### Density of states near the Fermi level, distance to the site's neighbours and change in volume per atom of chromium-doped crystals

Here are the density of states near the Fermi level, distance to the site's neighbours and change in volume per atom of 6 chromium-doped crystals, as obtained from PBEsol calculations with the unnamed plane-wave code.

| crystal | crystal structure | defect | DOS within 0.4 eV of the Fermi level (states/eV per atom) | mean distance to neighbours (Å) | change in volume (%) |
|---|---|---|---|---|---|
| CoO | R-3m | Cr-doped, cell of 28 atoms | 0.82 | 1.9789 | 1.054 |
| Fe2Co3Ge | P-3m1 | Cr-doped, cell of 36 atoms | 0.90 | 2.4880 | 0.273 |
| MnPd | CsCl type | Cr-doped, cell of 32 atoms | 0.67 | 2.6606 | 0.103 |
| RuMo | WC type | Cr-doped, cell of 36 atoms | 0.96 | 2.6821 | −0.659 |
| W | Pm-3n | Cr-doped, cell of 32 atoms | 0.47 | 2.7721 | −0.846 |
| W2B | I4/mcm | Cr-doped, cell of 24 atoms | 0.57 | 2.7094 | −1.355 |

The distance to the site's neighbours and the change in volume per atom tend to move in opposite directions in this table. Cr-doped W has a larger distance to the site's neighbours than Cr-doped W2B (2.7721 Å vs. 2.7094 Å), yet the change in volume per atom of Cr-doped W is larger: −0.846 % vs. −1.355 %. Of all entries, Cr-doped CoO has the largest change in volume per atom (1.054 %), while the change in volume per atom of Cr-doped W2B is smallest (−1.355 %).